Distance to the site's neighbours and change in volume per atom of point defects in crystals that contain aluminium

Table entries give the distance to the site's neighbours and change in volume per atom for 10 point defects in crystals that contain aluminium. These values come from PBEsol calculations carried out in the unnamed plane-wave code.

\begin{tabular}{lrrrr}
\hline
crystal & crystal structure & defect & mean distance to neighbours (Å) & change in volume (\%) \\
\hline
Sc9Al3O2 & P-3m1 & 16.7\% Co & 3.02 & -1.218 \\
AlSb & zinc blende & Sn-doped, cell of 32 atoms & 2.64 & 0.110 \\
AlIr & CsCl type & 3.12\% Ge & 2.58 & 0.188 \\
Al4Ga2As3P3 & P3m1 & Ge-doped, cell of 48 atoms & 2.45 & 0.283 \\
GaAlSb2 & I-42d & Ti-doped, cell of 40 atoms & 2.69 & 0.356 \\
Nb2AlC & P6\_3/mmc & Sn-doped, cell of 32 atoms & 3.00 & 0.971 \\
AlAs & wurtzite & Te-doped, cell of 48 atoms & 2.69 & 1.110 \\
Al2CoO4 & spinel & Ag-doped, cell of 56 atoms & 2.13 & 1.338 \\
MnAl2Si & P6\_3/mmc & Sn-doped, cell of 32 atoms & 2.74 & 1.525 \\
Ti2AlN & P6\_3/mmc & 6.25\% Pb & 2.67 & 3.428 \\
\hline
\end{tabular}

The distance to the site's neighbours ranges from 2.13 Å for Ag-doped Al2CoO4 to 3.02 Å for Sc9Al3O2 with 16.7% Co. No clear trend connects the distance to the site's neighbours with the change in volume per atom here. With distances to the site's neighbours of 2.64 Å and 2.67 Å, Sn-doped AlSb and Ti2AlN with 6.25% Pb are close in distance to the site's neighbours. In change in volume per atom they are far apart, at 0.110 % and 3.428 %.